The band gaps of 10 crystals of three elements were calculated with HSE06@PBE in GPAW 26.7.0 and are gathered in the table that follows. All structures were first relaxed with r2SCAN, and the properties were then calculated on those geometries. Mean atomic masses are listed for reference. They follow from the formulas rather than from the calculations.

| crystal | structure | band gap (eV) | mean atomic mass (u) |
|---|---|---|---|
| Ge2SiN4 | P2_1/m | 4.4 | 33 |
| Ga4CO4 | Cmc2_1 | 4.2 | 39 |
| NaBiO3 | C2/m | 2.6 | 56 |
| Cs3Sb2I9 | P-3m1 | 1.9 | 127 |
| SrAs2C | R-3m | 1.4 | 62 |
| Na3BiO4 | I-42m | 3.2 | 43 |
| K3MoBr6 | Fm-3m | 3.3 | 69 |
| YNbO4 | P-4m2 | 3.8 | 41 |
| RbAsO2 | Pbcm | 5.2 | 48 |
| K3IO | Pm-3m | 2.6 | 52 |

At 5.2 eV, the band gap of RbAsO2 is the largest listed, whereas that of SrAs2C, at 1.4 eV, is the smallest. As a rule, though with exceptions, a crystal whose mean atomic mass is higher has a smaller band gap. Compare K3MoBr6 with K3IO. The former has the higher mean atomic mass, 69 u against 52 u, but its band gap is larger, 3.3 eV against 2.6 eV.